### A look at effective electron mass and mean nearest-neighbour distance in crystals that contain arsenic

The table below lists the effective electron mass and mean nearest-neighbour distance of 7 crystals that contain arsenic, all calculated with PBE in Quantum ESPRESSO. Keep in mind that some of these crystals exist only on paper, and calculations like these cannot show whether all of them can be made.

<table>
<tr><th>crystal</th><th>structure</th><th>electron mass (mₑ)</th><th>mean nearest-neighbour distance (Å)</th></tr>
<tr><td>Li2AsPS6</td><td>Cm</td><td>2.37</td><td>2.1848</td></tr>
<tr><td>Al2BAsN4</td><td>Pm</td><td>0.94</td><td>1.7672</td></tr>
<tr><td>AsH4F</td><td>P6_3mc</td><td>0.60</td><td>1.3477</td></tr>
<tr><td>Li2Pd4BiAsO8</td><td>P4mm</td><td>0.51</td><td>2.0000</td></tr>
<tr><td>Al5GaAs3P3</td><td>Pmm2</td><td>0.30</td><td>2.4175</td></tr>
<tr><td>Al4SbAs3</td><td>P-43m</td><td>0.13</td><td>2.5225</td></tr>
<tr><td>Al3SbAs2</td><td>P3m1</td><td>0.09</td><td>2.5152</td></tr>
</table>

The mean nearest-neighbour distance generally moves against the effective electron mass. Crystals with a larger effective electron mass mostly show a smaller mean nearest-neighbour distance, even if not all of them do. The trend does not hold for Li2AsPS6 and AsH4F. With 2.37 mₑ against 0.60 mₑ, Li2AsPS6 is the one whose effective electron mass is larger, but its mean nearest-neighbour distance is larger (2.1848 Å against 1.3477 Å). Of all the crystals here, Al4SbAs3 has the largest mean nearest-neighbour distance (2.5225 Å) and AsH4F the smallest (1.3477 Å).